## Crystals of space group Cm: formation energy and density

The table below lists the formation energy and density of 6 crystals of space group Cm, all calculated with PBE in VASP.

| crystal | formation energy (eV/atom) | density (g/cm³) |
|---|---|---|
| GaIn3Sb4 | -0.119 | 5.4 |
| Nb3W4 | -0.057 | 14.3 |
| Ga5As2PN2 | -0.213 | 5.2 |
| Cd3Pb3Te3SeS2 | -0.400 | 7.3 |
| Zn2Al3GaO8 | -2.295 | 4.7 |
| In5SbAs4 | -0.209 | 5.3 |

Crystals with a higher formation energy tend to have a higher density as well, although the trend is not without exceptions. One departure concerns In5SbAs4 and Cd3Pb3Te3SeS2. The formation energy is -0.209 eV/atom for In5SbAs4 and -0.400 eV/atom for Cd3Pb3Te3SeS2, while the density is 5.3 g/cm³ and 7.3 g/cm³ respectively, so the density of In5SbAs4 is lower despite the higher formation energy.